### Computed band gap and minimum optical phonon frequency of selected crystals that contain hafnium

Calculations with r2SCAN in the unnamed plane-wave code were carried out for 13 crystals that contain hafnium, and the resulting band gap and minimum optical phonon frequency are collected below.

```
crystal,structure,band gap (eV),min. optical phonon at Γ (cm⁻¹)
HfNbC2,P4/mmm,0.000,187
ZrHfCN,P4/mmm,0.000,185
HfTiB2,P4/mmm,0.000,173
HfTi2N3,I4/mmm,0.000,163
HfTa2C3,I4/mmm,0.000,141
HfGeO4,Pmn2_1,2.818,93
ZrHfO4,P2_1/c,4.280,92
HfSnO4,P2_1/c,3.328,91
Hf2GeN4,I-42d,2.111,81
HfSiSn2O8,Cmmm,2.991,79
ZrHfO4,P-4m2,4.852,77
HfZn2SiO6,R3,4.180,67
HfTiS4,P2_1/m,0.953,61
```

The 6 crystals that contain oxygen have a mean band gap of 3.742 eV, the others one of 0.438 eV. Crystals with a higher minimum optical phonon frequency tend to have a smaller band gap, though not without exceptions. An exception is seen for ZrHfO4 (P2_1/c) and HfTiS4: ZrHfO4 (P2_1/c) has the higher minimum optical phonon frequency of the two (92 cm⁻¹ against 61 cm⁻¹), yet its band gap is larger (4.280 eV against 0.953 eV).